**Calculated mean nearest-neighbour distance and density for crystals of space group Pmmm**

For 10 crystals of space group Pmmm, the table gives the mean nearest-neighbour distance and density. These values come from calculations with PET-OMat-S, carried out in UPET 0.3.1.

```
crystal	mean nearest-neighbour distance (Å)	density (g/cm³)
NiRhRu2	2.555	11.46
ZrHfTi2O8	2.019	5.76
HfNbVMoO8	2.030	6.27
ZrTaSi2	2.668	8.05
AlCo2Ni	2.474	7.43
Ti3GeO8	1.946	4.54
V12AlSn3	2.463	6.90
HfNb3O8	2.062	6.50
NbVSi2	2.552	5.70
ZnFeNi2	2.516	8.48
```

Of all the crystals listed, ZrTaSi2 has the largest mean nearest-neighbour distance (2.668 Å) and Ti3GeO8 the smallest (1.946 Å). On the whole, crystals with a higher density also have a larger mean nearest-neighbour distance, though the pattern is not without exceptions. The tendency does not always hold. For V12AlSn3 the density is 6.90 g/cm³, for NbVSi2 it is 5.70 g/cm³. The mean nearest-neighbour distance of V12AlSn3 is 2.463 Å, which is smaller than the 2.552 Å of NbVSi2. A close match in density does not guarantee one in mean nearest-neighbour distance. ZrHfTi2O8 and NbVSi2, at 5.76 g/cm³ and 5.70 g/cm³, have mean nearest-neighbour distances of 2.019 Å and 2.552 Å.